Crystals that contain europium, mean nearest-neighbour distance, shear modulus and bulk modulus

Calculated values, MACE-MPA-0 in MACE: mean nearest-neighbour distance, shear modulus and bulk modulus for 16 crystals that contain europium, one row per crystal. Some of these crystals exist only on paper, and nothing in these calculations tells me whether they can be made.

| crystal | mean nearest-neighbour distance (Å) | shear modulus (GPa) | bulk modulus (GPa) |
|---|---|---|---|
| Eu2TeO (R-3m) | 2.78 | 22.1 | 56.6 |
| EuZnS2 (R-3m) | 2.70 | 15.2 | 64.8 |
| EuS (rock salt) | 2.93 | 37.3 | 52.4 |
| CaEuMn4P4 (P2/m) | 2.36 | 44.9 | 71.1 |
| EuRh2SiAs (Cmcm) | 2.56 | 47.5 | 87.5 |
| SrEu3O4 (Pm-3m) | 2.56 | 59.6 | 88.0 |
| Eu2TiSnO6 (P4/mmm) | 2.14 | 90.8 | 163.6 |
| Eu3LuCd2Hg2 (P-4m2) | 3.30 | 20.3 | 38.0 |
| EuAgPdAs2 (P4/nmm) | 2.72 | 17.7 | 69.5 |
| EuAlGa2Pt (Imm2) | 2.65 | 31.7 | 68.2 |
| Eu3Zn6AsP5 (P31m) | 2.57 | 35.5 | 64.6 |
| Eu3CdO4 (Pm-3m) | 2.51 | 55.8 | 96.4 |
| Ba3EuO4 (Pm-3m) | 2.75 | 39.2 | 69.6 |
| LaEuAl6Ru4 (P6/mmm) | 2.66 | 41.3 | 111.2 |
| EuSe (rock salt) | 3.06 | 29.8 | 44.7 |
| EuTlSeS (R3m) | 2.99 | 13.5 | 30.3 |

The bulk modulus and the shear modulus tend to rise together in this table, although a few rows break the pattern. One exception is EuAgPdAs2: its bulk modulus is higher than that of EuS (69.5 GPa against 52.4 GPa), yet its shear modulus is lower (17.7 GPa against 37.3 GPa). Eu2TiSnO6 has the highest shear modulus in the table (90.8 GPa), and EuTlSeS has the lowest shear modulus (13.5 GPa). Mean shear modulus: 53.5 GPa over the 5 crystals that contain oxygen, 30.4 GPa over all others.